### Work function and density of states near the Fermi level in films with (110) faces from calculations

This table lists the work function and density of states near the Fermi level of 10 films with (110) faces. The values were calculated with SCAN in GPAW. These calculations start from structures that had already been relaxed with PBEsol.

| crystal | crystal structure | film | work function (eV) | DOS within 0.2 eV of the Fermi level (states/eV per atom) |
|---|---|---|---|---|
| Ti(110) | fcc | 10.0 Å | 3.4 | 1.37 |
| Ge3Sn4(110) | C2/m | 8.0 Å | 4.3 | 0.40 |
| TiGa(110) | P4/mmm | 9.8 Å | 4.1 | 0.72 |
| TaAl(110) | P4/mmm | 11.9 Å | 4.2 | 0.53 |
| WSi2(110) | – | 11 Å, W at the surface | 4.3 | 0.40 |
| Al2CuAg(110) | P4mm | 7.9 Å | 4.4 | 0.37 |
| Ti2AlRu(110) | P4/mmm | 8.8 Å | 4.6 | 0.75 |
| W(110) | bcc | 8.9 Å | 4.9 | 0.68 |
| NbC(110) | zinc blende | 10.2 Å | 3.9 | 0.38 |
| NbWGe4(110) | C2/m | 9.3 Å | 4.9 | 0.51 |

In this table, the density of states near the Fermi level and the work function are not clearly related. I split the table into two groups. The 3 crystals that contain titanium have a mean density of states near the Fermi level of 0.95 states/eV per atom. For the rest, the mean is 0.47 states/eV per atom. Among these crystals, the density of states near the Fermi level is highest for Ti(110), with 1.37 states/eV per atom. It is lowest for Al2CuAg(110), with 0.37 states/eV per atom.